**Computed density, volume per atom, minimum optical phonon frequency and maximum zone-centre phonon frequency without LO shift across crystals of four elements**

The table lists the density, volume per atom, minimum optical phonon frequency and maximum zone-centre phonon frequency without LO shift of 8 crystals of four elements, calculated with SevenNet-l3i5+D3(BJ) in SevenNet 0.13.0.

```
crystal      structure  density (g/cm³)  volume per atom (Å³)  min. optical phonon at Γ (cm⁻¹)  max. phonon at Γ, no LO shift (cm⁻¹)
TiZn2GeO6           R3             5.74                10.051                            107.2                                   733
ZrAl2PbO6          R32             7.12                10.463                           -230.4                                   762
AlInCdO4           R3m             6.05                12.487                             67.7                                   669
NaZr2AlO6         Pmm2             4.09                13.328                           -197.0                                   758
NaCuH2S2            Pm             2.79                15.153                             32.5                                  2576
ZrHf2Si3O12         P1             4.01                16.653                             32.7                                  1052
LiYI2F2            R3m             4.43                24.237                            -35.2                                   523
RbLiBrCl           R3m             3.26                26.447                             72.2                                   275
```

Of all the entries, ZrAl2PbO6 has the highest density, at 7.12 g/cm³. The lowest density, 2.79 g/cm³, is found for NaCuH2S2. On the whole, the volume per atom falls as the density rises.

For LiYI2F2 and NaCuH2S2 the order is different: LiYI2F2 has the higher density (4.43 g/cm³ versus 2.79 g/cm³), while its volume per atom (24.237 Å³) is larger than that of NaCuH2S2 (15.153 Å³). Density equals mean atomic mass over volume per atom. LiYI2F2 has more room per atom than NaCuH2S2, but its atoms average 64.61 u against 25.45 u, which is enough to make it the denser of the two. The 5 crystals that contain oxygen have a mean density of 5.40 g/cm³, against 3.49 g/cm³ for the others.

Negative entries in the phonon table denote imaginary frequencies, which indicate that the structure is not stable in this form.